Calculations with PBEsol, performed in GPAW, yield the density, volume per atom and formation energy of the 12 crystals that contain gallium listed below. The mean atomic mass is determined by the formula alone and requires no calculation.

| crystal | structure | density (g/cm³) | volume per atom (Å³) | mean atomic mass (u) | formation energy (eV/atom) |
|---|---|---|---|---|---|
| GaBSb2 | P3m1 | 5.91 | 22.8 | 81.0 | 0.295 |
| Ga2Hg3Pt3 | Pmm2 | 15.22 | 18.1 | 165.8 | -0.117 |
| GaAuHg2Te4 | I-4 | 7.65 | 32.0 | 147.3 | -0.182 |
| GaAlAs2 | P1 | 4.45 | 23.0 | 61.6 | -0.360 |
| Ga3Tl5 | C2/m | 10.38 | 24.6 | 153.9 | 0.107 |
| LiGa2Au | Heusler | 9.07 | 15.7 | 85.8 | -0.350 |
| GaSnCl5 | Immm | 3.15 | 27.5 | 52.2 | -0.992 |
| Cs2NaGaCl6 | R-3m | 3.42 | 27.7 | 57.1 | -1.722 |
| YGa3 | P6_3/mmc | 6.61 | 18.7 | 74.5 | -0.604 |
| BaGa3Au2 | P-3m1 | 9.32 | 22.0 | 123.4 | -0.458 |
| TaGaAs | C2 | 11.30 | 16.0 | 108.5 | -0.314 |
| GaInHgTe4 | Aem2 | 6.53 | 32.5 | 127.9 | -0.259 |

The mean atomic mass and the density tend to rise together across the table. An exception is GaAuHg2Te4 compared with TaGaAs. Although GaAuHg2Te4 has the higher mean atomic mass, 147.3 u against 108.5 u, its density of 7.65 g/cm³ is lower than the 11.30 g/cm³ of TaGaAs. Comparing GaAuHg2Te4 with TaGaAs, the heavier atoms of GaAuHg2Te4 would raise its density, but its volume per atom of 32.0 Å³, compared with 16.0 Å³, lowers it by more. The lower density of GaAuHg2Te4 results from this alone. With respect to the density, the extremes are Ga2Hg3Pt3 at 15.22 g/cm³ and GaSnCl5 at 3.15 g/cm³.